Here, 17 crystals that contain aluminium are listed with their density, elastic constant C11, formation energy and density of states near the Fermi level. Each value was computed with PBEsol in GPAW.

| crystal | structure | density (g/cm³) | C11 (GPa) | formation energy (eV/atom) | DOS within 0.2 eV of the Fermi level (states/eV per atom) |
|---|---|---|---|---|---|
| LiAl | Fd-3m | 1.8 | 72.2 | -0.1695 | 0.18 |
| Li2TiAl | Heusler | 2.5 | 94.2 | 0.1022 | 0.58 |
| SrAl2 | P6/mmm | 3.0 | 118.2 | -0.1993 | 0.54 |
| YAl3 | Cu3Au type | 3.7 | 165.2 | -0.4535 | 0.32 |
| Al3Co | P4/mmm | 4.2 | 226.5 | -0.2739 | 0.45 |
| YAl | CsCl type | 4.2 | 86.3 | -0.4428 | 0.35 |
| AlInSbP | R3m | 4.5 | 106.5 | -0.2012 | 0.08 |
| Al2Rh | P4/mmm | 5.2 | 256.8 | -0.6698 | 0.42 |
| Al3Rh | Cu3Au type | 5.3 | 213.6 | -0.4866 | 0.31 |
| TiAl5Ir | P4/mmm | 5.5 | 233.4 | -0.5242 | 0.44 |
| Al2NiRh | P4/mmm | 7.1 | 260.7 | -0.8477 | 0.43 |
| AlCuAg | P3m1 | 7.5 | 173.5 | -0.0350 | 0.30 |
| TiAl2W | P4/mmm | 7.7 | 328.5 | -0.1427 | 0.67 |
| Al2RhRu | Heusler | 8.1 | 380.8 | -0.8858 | 0.30 |
| NbAlCoRu | P4mm | 8.5 | 285.8 | -0.4231 | 0.72 |
| Al3Co2Ir | P4/mmm | 9.0 | 322.2 | -0.7035 | 0.40 |
| AlOs2Mo | Heusler | 14.8 | 423.2 | -0.1032 | 0.60 |

- The columns for density and elastic constant C11 show a trend. The elastic constant C11 mostly increases as the density increases.
- The trend does not hold for AlCuAg and Al2Rh. AlCuAg has a density of 7.5 g/cm³, while Al2Rh has 5.2 g/cm³. However, AlCuAg has an elastic constant C11 of 173.5 GPa, which is lower than the 256.8 GPa of Al2Rh.
- The tendency also fails for YAl and SrAl2. YAl has a density of 4.2 g/cm³, while SrAl2 has 3.0 g/cm³. So YAl has the higher density. Its elastic constant C11 is lower, though, with 86.3 GPa against 118.2 GPa for SrAl2.
- The elastic constant C11 ranges from 72.2 GPa for LiAl to 423.2 GPa for AlOs2Mo.